Computed maximum atomic spin moment, change in volume per atom and distance to the site's neighbours of selected nickel-doped crystals

Using r2SCAN in the unnamed plane-wave code, I worked out the maximum atomic spin moment, change in volume per atom and distance to the site's neighbours for 6 nickel-doped crystals, and these calculated values make up the table below.

```
crystal  crystal structure                      defect  max. spin moment of an atom (μB)  change in volume (%)  mean distance to neighbours (Å)
Fe2O3                 R-3c  Ni-doped, cell of 40 atoms                             4.072                13.725                             2.06
CoPtO2                R-3m  Ni-doped, cell of 28 atoms                             1.465                 0.706                             1.96
ZnS                 P6_3mc  Ni-doped, cell of 32 atoms                             1.379                -0.674                             2.28
CuPd             CsCl type  Ni-doped, cell of 32 atoms                             0.708                -0.928                             2.51
MnSe             rock salt  Ni-doped, cell of 28 atoms                             4.357                -1.409                             2.62
CdS               wurtzite  Ni-doped, cell of 36 atoms                             1.416                -1.925                             2.31
```

- The data suggest that the distance to the site's neighbours tends to decrease as the change in volume per atom increases, even if not every crystal follows this.
- One exception concerns Ni-doped Fe2O3 and Ni-doped CoPtO2. The change in volume per atom is larger for Ni-doped Fe2O3 (13.725 %) than for Ni-doped CoPtO2 (0.706 %), while the distance to the site's neighbours of Ni-doped Fe2O3, at 2.06 Å, is larger than that of Ni-doped CoPtO2, at 1.96 Å.
- The change in volume per atom is largest for Ni-doped Fe2O3, at 13.725 %, and smallest for Ni-doped CdS, at -1.925 %.